# Computed band gap and mean nearest-neighbour distance across films with (11-20) faces

Using the unnamed code with PBEsol, we computed the band gap and mean nearest-neighbour distance for a set of 13 films with (11-20) faces, listed in the table that follows.

| crystal | crystal structure | film | band gap (eV) | mean nearest-neighbour distance (Å) |
|---|---|---|---|---|
| Ti2VCN2(11-20) | P3m1 | 5.9 Å | 0.00 | 1.9631 |
| Ti3V10Mo2C10(11-20) | – | 7 Å, Mo at the surface | 0.00 | 1.9751 |
| Mg3ZnO4(11-20) | R-3m | 6.0 Å | 1.49 | 1.9951 |
| YScInN3(11-20) | P3m1 | 5.0 Å | 0.46 | 2.1343 |
| ZrHfC2(11-20) | P-6m2 | 5.0 Å | 0.00 | 2.1890 |
| ZnS(11-20) | R3m | 3.8 Å | 2.98 | 2.2342 |
| LiCuBrCl(11-20) | P3m1 | 15.5 Å | 1.85 | 2.3117 |
| CoCu2Ru(11-20) | P3m1 | 6.4 Å | 0.00 | 2.4220 |
| MnFeNiPt(11-20) | R3m | 5.3 Å | 0.00 | 2.4341 |
| MgZnCdP2(11-20) | – | 8 Å, Cd at the surface | 0.33 | 2.4900 |
| Hg2SeS(11-20) | P3m1 | 6.4 Å | 1.04 | 2.5243 |
| Al3Ag(11-20) | P-6m2 | 13.0 Å | 0.00 | 2.7425 |
| GeSn4Te5(11-20) | R-3m | 4.4 Å | 0.57 | 2.8864 |

Across this set, knowing the mean nearest-neighbour distance of a crystal says little about its band gap. For the 3 entries that contain zinc, the mean band gap comes to 1.60 eV, while the remaining crystals average 0.39 eV.